Here you find 10 point defects in crystals that contain magnesium. For each of them, the outward shift of the neighbours, maximum shift of a host atom and defect formation energy were calculated with PBEsol in VASP 6.6.1, and the table shows the results.

| crystal | crystal structure | defect | mean outward shift of neighbours (Å) | max. shift of a host atom (Å) | defect formation energy (eV) |
|---|---|---|---|---|---|
| MgZn4Cd3O8 | P3m1 | Cd vacancy, cell of 31 atoms | 0.06 | 0.17 | 4.697 |
| MgAgSb | I-4m2 | Ag-on-Mg antisite, +1.2% biaxial strain in the (001) plane, cell of 24 atoms | 0.01 | 0.05 | 0.988 |
| MgZn2CdS4 | P3m1 | Zn vacancy (site 1 of 2), cell of 31 atoms | 0.02 | 0.15 | 4.174 |
| LiMgN | Pnma | Mg-on-Li antisite, cell of 24 atoms | 0.04 | 0.15 | 1.702 |
| MgAlInO4 | R3m | Mg-on-Al antisite, cell of 28 atoms | 0.12 | 0.14 | 3.078 |
| MgZn2Se3 | P3m1 | Mg vacancy, cell of 23 atoms | -0.19 | 0.21 | 4.520 |
| MgZnO2 | R-3m | Zn vacancy, +2.4% biaxial strain in the (0001) plane, cell of 27 atoms | 0.16 | 0.16 | 4.839 |
| MgAlMo4 | C2/m | Mo-on-Mg antisite, cell of 36 atoms | -0.04 | 0.14 | -0.693 |
| Mg | fcc | Mg vacancy, cell of 26 atoms | -0.03 | 0.03 | 0.976 |
| MgHg2Te3 | P3m1 | Hg-on-Mg antisite, cell of 24 atoms | 0.03 | 0.05 | 1.356 |

With 4.839 eV, the defect formation energy of the Zn vacancy in MgZnO2 is the highest in this table. The defect formation energy of the Mo-on-Mg antisite in MgAlMo4, -0.693 eV, is the lowest. On the whole, the defect formation energy rises with the maximum shift of a host atom: where the maximum shift of a host atom is larger, the defect formation energy is mostly higher too.

The Mg vacancy in MgZn2Se3 and the Zn vacancy in MgZnO2 go against this tendency. The maximum shift of a host atom is 0.21 Å for the Mg vacancy in MgZn2Se3 and 0.16 Å for the Zn vacancy in MgZnO2, so it is larger for the Mg vacancy in MgZn2Se3, but the defect formation energy of the Mg vacancy in MgZn2Se3 is lower: 4.520 eV compared with 4.839 eV. A further exception appears when the Mo-on-Mg antisite in MgAlMo4 is compared with the Ag-on-Mg antisite in MgAgSb. The maximum shift of a host atom of the Mo-on-Mg antisite in MgAlMo4 is larger, at 0.14 Å versus 0.05 Å, while the defect formation energy of the Mo-on-Mg antisite in MgAlMo4 is lower, at -0.693 eV versus 0.988 eV. The 4 crystals that contain zinc have a mean defect formation energy of 4.558 eV, the others one of 1.234 eV. All defects here carry no charge. Their energies refer to atoms exchanged with the pure elements.